This table collects 17 crystals that contain oxygen. Their minimum direct gap and effective electron mass were calculated with VASP at the PBE level. The mean atomic mass is not a calculated result. It follows directly from the formula.

| crystal | structure | mean atomic mass (u) | minimum direct gap (eV) | electron mass (mₑ) |
|---|---|---|---|---|
| MgCd3O4 | P-43m | 53.2 | 0.48 | 0.1 |
| MgZn3Cd2O6 | C222 | 45.1 | 0.55 | 0.1 |
| CaZn5O6 | P-4m2 | 38.6 | 1.02 | 0.2 |
| Cd2Sn3O8 | C2/m | 54.5 | 1.07 | 0.2 |
| Ba3ZrSn2O9 | P4/mmm | 59.0 | 1.55 | 0.2 |
| SrLa2SnO6 | R32 | 58.0 | 1.66 | 0.5 |
| LuSc2BiO6 | R32 | 57.0 | 1.76 | 0.6 |
| MgNb2SnO8 | Amm2 | 38.1 | 2.12 | 1.2 |
| ScInO3 | P6_3/mmc | 41.6 | 2.20 | 0.3 |
| ScAlCu2O4 | P-3m1 | 32.9 | 2.27 | 0.6 |
| GaInSiGeO7 | P1 | 36.1 | 2.60 | 0.3 |
| Sr2ZrSnO6 | P4mm | 48.1 | 2.77 | 0.3 |
| ZrTiGe2O6 | I4mm | 38.0 | 2.82 | 0.5 |
| ZrHf2Pb3O9 | Pm | 80.9 | 2.86 | 0.3 |
| LaGaO3 | Imma | 51.3 | 3.33 | 0.4 |
| LaYSc2O6 | R32 | 41.4 | 3.94 | 0.9 |
| CsKH4SO5 | Cm | 24.0 | 4.34 | 1.1 |

Looking at effective electron mass and minimum direct gap side by side, most crystals with a larger effective electron mass also show a larger minimum direct gap. The trend does not hold for MgNb2SnO8 and LaGaO3. MgNb2SnO8 has a larger effective electron mass than LaGaO3 (1.2 mₑ and 0.4 mₑ). Its minimum direct gap of 2.12 eV is still smaller than the 3.33 eV of LaGaO3. If you sort by minimum direct gap, CsKH4SO5 comes out on top with 4.34 eV, while MgCd3O4 sits at the bottom with 0.48 eV. The mean minimum direct gap is 0.70 eV for the 3 crystals that contain cadmium and 2.52 eV for all the others.